Maximum atomic spin moment and maximum gap near the Fermi level: results for point defects in crystals that contain oxygen

For 8 point defects in crystals that contain oxygen, we calculated maximum atomic spin moment and maximum gap near the Fermi level with PBEsol in CP2K. The results are in the table. The relaxed structures come from PBE.

```json
[
  {"crystal": "HfGeO4", "crystal structure": "I4_1/a", "defect": "V-doped, cell of 24 atoms", "max. spin moment of an atom (μB)": 1.14, "max. gap near the Fermi level (eV)": 1.103},
  {"crystal": "Ba2ZrTiO6", "crystal structure": "Fm-3m", "defect": "16.7% N", "max. spin moment of an atom (μB)": 0.86, "max. gap near the Fermi level (eV)": 1.079},
  {"crystal": "TaInSi2O8", "crystal structure": "I-4m2", "defect": "Ti-doped, cell of 48 atoms", "max. spin moment of an atom (μB)": 0.93, "max. gap near the Fermi level (eV)": 3.302},
  {"crystal": "Zn3CdO4", "crystal structure": "P3m1", "defect": "Zn vacancy (site 1 of 3), cell of 31 atoms", "max. spin moment of an atom (μB)": 0.00, "max. gap near the Fermi level (eV)": 0.295},
  {"crystal": "SiGeN2O", "crystal structure": "P2_1", "defect": "Sb-doped, cell of 30 atoms", "max. spin moment of an atom (μB)": 0.44, "max. gap near the Fermi level (eV)": 1.350},
  {"crystal": "TiSi2O6", "crystal structure": "C222", "defect": "Bi-doped, cell of 36 atoms", "max. spin moment of an atom (μB)": 0.19, "max. gap near the Fermi level (eV)": 2.789},
  {"crystal": "AlIn3O6", "crystal structure": "R3", "defect": "Zn-doped, cell of 40 atoms", "max. spin moment of an atom (μB)": 0.13, "max. gap near the Fermi level (eV)": 1.164},
  {"crystal": "ScAlGa2O6", "crystal structure": "R3", "defect": "Al vacancy, cell of 39 atoms", "max. spin moment of an atom (μB)": 0.34, "max. gap near the Fermi level (eV)": 3.700}
]
```

The largest maximum gap near the Fermi level is found for the Al vacancy in ScAlGa2O6 (3.700 eV), the smallest maximum gap near the Fermi level for the Zn vacancy in Zn3CdO4 (0.295 eV). The maximum gap near the Fermi level and the maximum atomic spin moment show no clear relation in this table.